**Crystals of three elements: volume per atom and minimum optical phonon frequency**

We calculated the volume per atom and minimum optical phonon frequency of 11 crystals of three elements. The method was PET-OMAD-S. The program was UPET. The results are collected in the table below.

| crystal | structure | volume per atom (Å³) | min. optical phonon at Γ (cm⁻¹) |
|---|---|---|---|
| TiAl4Mo | Amm2 | 15.26 | 160 |
| TiNbMo4 | P2/m | 15.62 | 129 |
| W5Si9Ge | Imm2 | 13.53 | 122 |
| Cu2AgPd | P4/mmm | 13.48 | 119 |
| NaAsSe2 | R3m | 23.05 | 68 |
| RhPbBi | Ima2 | 22.08 | 57 |
| AlIn3Sb4 | P-4m2 | 33.11 | 40 |
| KInBr2 | P-3m1 | 34.96 | 39 |
| YMo4N5 | P4/mmm | 17.68 | 27 |
| NbWO5 | I4mm | 18.31 | -174 |
| BaTiO3 | cubic perovskite | 12.56 | -191 |

Let us start with the volume per atom. KInBr2 has the largest volume per atom in the table, at 34.96 Å³. BaTiO3 has the smallest, at 12.56 Å³. Sorting the crystals by volume per atom does not sort them by minimum optical phonon frequency. No clear link between the two appears here. Some crystals contain titanium. There are 3 of them. On average, their volume per atom is 14.48 Å³. For the others, the average is 22.02 Å³. Check the table for negative phonon frequencies first. A negative number marks an imaginary frequency. If the table has one, the structure is not stable as it stands.